# Computed defect formation energy, maximum shift of a host atom and density of states near the Fermi level for point defects in crystals that contain silicon

Using the unnamed code at the r2SCAN level, we calculated the defect formation energy, maximum shift of a host atom and density of states near the Fermi level of 11 point defects in crystals that contain silicon. The table summarizes the results.

| crystal | crystal structure | defect | defect formation energy (eV) | max. shift of a host atom (Å) | DOS within 0.4 eV of the Fermi level (states/eV per atom) |
|---|---|---|---|---|---|
| Si2Ge3C | P3m1 | Ge-on-C antisite, cell of 54 atoms | -2.23 | 0.289 | 0.090 |
| WMoSi2Ge2 | Amm2 | Mo vacancy, cell of 35 atoms | 2.89 | 0.199 | 0.146 |
| SiGe2Sn | P3m1 | Si-on-Ge antisite (site 4 of 4), cell of 32 atoms | 0.09 | 0.041 | 0.158 |
| Si3Ge3SnC | Pmm2 | Ge vacancy (next to 2 Si and 2 Sn), cell of 31 atoms | 0.51 | 1.760 | 0.164 |
| Si4Ge5Sn | R3m | Ge vacancy (site 2 of 5), cell of 29 atoms | 3.02 | 2.167 | 0.186 |
| BaPtSi3 | I4mm | Pt vacancy, cell of 24 atoms | 3.36 | 0.383 | 0.309 |
| TiSi2 | Cmcm | Si vacancy (8-fold site), cell of 29 atoms | 0.46 | 0.087 | 0.310 |
| ThOsSi3 | I4mm | Os vacancy, cell of 24 atoms | 3.12 | 0.180 | 0.368 |
| VSiC2 | P3m1 | C vacancy (site 4 of 6), cell of 47 atoms | 2.60 | 0.481 | 0.391 |
| ThLaPt4Si4 | Cmmm | O interstitial, cell of 31 atoms | -3.11 | 0.502 | 0.426 |
| Ti3PtSi4 | Pm | Ti vacancy (site 2 of 3), cell of 31 atoms | 1.90 | 0.130 | 0.526 |

No consistent trend connects the defect formation energy with the density of states near the Fermi level here.

Defect energies are referenced to the pure elements as reservoirs for exchanged atoms, and all defects are neutral.